# Computed change in volume per atom and distance to the site's neighbours in point defects in crystals that contain aluminium

Using the unnamed code with PBE, I calculated the change in volume per atom and distance to the site's neighbours of 17 point defects in crystals that contain aluminium, as listed below.

```
crystal      crystal structure                                                               defect  change in volume (%)  mean distance to neighbours (Å)
Y2Al2GaInN6                 P1                                                             16.7% Ti                  −1.7                            1.994
AlInBiP                     Pm                                           Se-doped, cell of 32 atoms                  −1.1                            2.737
AlGa2As2N                   Pm                                           Zn-doped, cell of 24 atoms                  −0.7                            2.377
ScHf3Al12                 P4mm                                           Si-doped, cell of 32 atoms                  −0.7                            2.921
AlInP2                   I-4m2                                           Fe-doped, cell of 32 atoms                  −0.5                            2.371
Ti2AlGa                   Pmmm                                           Zn-doped, cell of 32 atoms                  −0.3                            2.820
AlIr                      P3m1   Si-doped, −3% biaxial strain in the (0001) plane, cell of 32 atoms                  −0.2                            2.644
AlGaPN                      Pm                                                              8.33% C                  −0.2                            2.027
Zn2Al5                    C2/m  Ga-doped, +1.5% biaxial strain in the (001) plane, cell of 35 atoms                   0.2                            2.882
AlNi2O4               I4_1/amd                                           Cr-doped, cell of 28 atoms                   0.5                            1.977
Al2Ru                     Fddd                                           Re-doped, cell of 24 atoms                   0.6                            2.662
TiAlCu                    P3m1                                                             11.1% Zn                   0.6                            2.772
AlIn4Sb3N2                 R3m                                           Te-doped, cell of 30 atoms                   0.8                            2.893
Al2Ga3InN6                  Cm                                                             16.7% Ge                   1.3                            1.941
Al2AsP                   P-4m2                                           Te-doped, cell of 32 atoms                   1.9                            2.714
Al4CoAg                   R-3m                                           Ga-doped, cell of 24 atoms                   2.4                            2.642
AlBAs2                   P-4m2                                                             12.5% Si                   2.8                            2.437
```

The distance to the site's neighbours ranged from 1.941 Å for Al2Ga3InN6 with 16.7% Ge up to 2.921 Å for Si-doped ScHf3Al12. There was no clear trend between the distance to the site's neighbours and the change in volume per atom in this set. Taking only the 5 crystals that contain gallium, I got a mean distance to the site's neighbours of 2.232 Å. The others gave a mean of 2.638 Å.